### Gap between filled and empty levels and maximum atomic spin moment of point defects in crystals that contain tellurium

The table below lists the gap between filled and empty levels and maximum atomic spin moment of 13 point defects in crystals that contain tellurium, all calculated with r2SCAN+D3(BJ) in the unnamed plane-wave code.

| crystal | crystal structure | defect | gap between filled and empty levels (eV) | max. spin moment of an atom (μB) |
|---|---|---|---|---|
| Bi2Te2S | R-3m | Si-doped, cell of 35 atoms | 0.23 | 0.274 |
| Sb2Te3 | R-3m | Cr-doped, cell of 35 atoms | 0.22 | 3.305 |
| VAg3Te4 | P-43m | Cd-doped, cell of 32 atoms | 0.13 | 1.085 |
| Zn4CdTeSe4 | R3m | Se vacancy (site 1 of 4), cell of 29 atoms | 0.12 | 0.000 |
| Te6Br2O11 | Cmcm | Al-doped, cell of 38 atoms | 0.07 | 0.110 |
| GaIn3TeSe3 | P3m1 | close pair of Si dopants, cell of 32 atoms | 0.03 | 0.007 |
| Mo4Te3S5 | P3m1 | Te vacancy (site 1 of 3), cell of 35 atoms | 0.00 | 0.021 |
| Ga4Te3Se | P-3m1 | middle pair of Sb dopants, cell of 48 atoms | 0.00 | 0.000 |
| Bi2Te3 | R-3m | Mn-doped, cell of 35 atoms | 0.00 | 4.339 |
| ZnTe | wurtzite | Nb-doped, cell of 36 atoms | 0.00 | 1.969 |
| Sb2Te2Se | R-3m | Mn-doped, cell of 35 atoms | 0.00 | 4.352 |
| WMoTe2Se2 | P3m1 | Sc-doped, cell of 24 atoms | 0.00 | 0.174 |
| GaIn3Te2Se2 | P3m1 | Ga vacancy, cell of 31 atoms | 0.00 | 0.071 |

Splitting the table, the 3 crystals that contain gallium come to a mean maximum atomic spin moment of 0.026 μB, and the others to 1.563 μB. The gap between filled and empty levels does not follow the maximum atomic spin moment in any clear way in this set.